Results for crystals that contain copper: maximum zone-centre phonon frequency without LO shift, formation energy and elastic constant C11

This table records the maximum zone-centre phonon frequency without LO shift, formation energy and elastic constant C11 obtained for 12 crystals that contain copper. All values were calculated with PBEsol in VASP.

```json
[
  {"crystal": "CuCl", "structure": "zinc blende", "max. phonon at Γ, no LO shift (cm⁻¹)": 167.6, "formation energy (eV/atom)": -0.4162, "C11 (GPa)": 70},
  {"crystal": "NbCu3Te4", "structure": "I-42m", "max. phonon at Γ, no LO shift (cm⁻¹)": 241.2, "formation energy (eV/atom)": -0.0129, "C11 (GPa)": 71},
  {"crystal": "Mg2CdCu", "structure": "Heusler", "max. phonon at Γ, no LO shift (cm⁻¹)": 240.8, "formation energy (eV/atom)": -0.0551, "C11 (GPa)": 72},
  {"crystal": "InCuAgPd", "structure": "F-43m", "max. phonon at Γ, no LO shift (cm⁻¹)": 176.8, "formation energy (eV/atom)": -0.1773, "C11 (GPa)": 135},
  {"crystal": "Cu3AuO2", "structure": "R-3m", "max. phonon at Γ, no LO shift (cm⁻¹)": 656.9, "formation energy (eV/atom)": -0.2943, "C11 (GPa)": 137},
  {"crystal": "YCu2Sn", "structure": "Heusler", "max. phonon at Γ, no LO shift (cm⁻¹)": 187.7, "formation energy (eV/atom)": -0.4041, "C11 (GPa)": 141},
  {"crystal": "ZrCuSn2", "structure": "P4/nmm", "max. phonon at Γ, no LO shift (cm⁻¹)": 206.1, "formation energy (eV/atom)": -0.4005, "C11 (GPa)": 165},
  {"crystal": "Ti2CuAu", "structure": "P4mm", "max. phonon at Γ, no LO shift (cm⁻¹)": 303.9, "formation energy (eV/atom)": -0.3211, "C11 (GPa)": 204},
  {"crystal": "Sc2InCuO4", "structure": "P-6m2", "max. phonon at Γ, no LO shift (cm⁻¹)": 712.5, "formation energy (eV/atom)": -2.4887, "C11 (GPa)": 212},
  {"crystal": "Al3NiCu", "structure": "P-3m1", "max. phonon at Γ, no LO shift (cm⁻¹)": 382.3, "formation energy (eV/atom)": -0.4245, "C11 (GPa)": 234},
  {"crystal": "NiCu2Pt", "structure": "I4/mmm", "max. phonon at Γ, no LO shift (cm⁻¹)": 252.9, "formation energy (eV/atom)": -0.0591, "C11 (GPa)": 254},
  {"crystal": "CuWO3", "structure": "cubic perovskite", "max. phonon at Γ, no LO shift (cm⁻¹)": 675.5, "formation energy (eV/atom)": -1.3267, "C11 (GPa)": 490}
]
```

CuWO3 had the highest elastic constant C11 in the table (490 GPa), and CuCl had the lowest elastic constant C11 (70 GPa). As a tendency, the elastic constant C11 was higher for crystals with a higher maximum zone-centre phonon frequency without LO shift. One exception was NbCu3Te4: its maximum zone-centre phonon frequency without LO shift was higher than that of YCu2Sn (241.2 cm⁻¹ against 187.7 cm⁻¹), yet its elastic constant C11 was lower (71 GPa against 141 GPa). Of the entries, 3 contain oxygen. Their mean elastic constant C11 was 280 GPa, compared with 150 GPa for the others.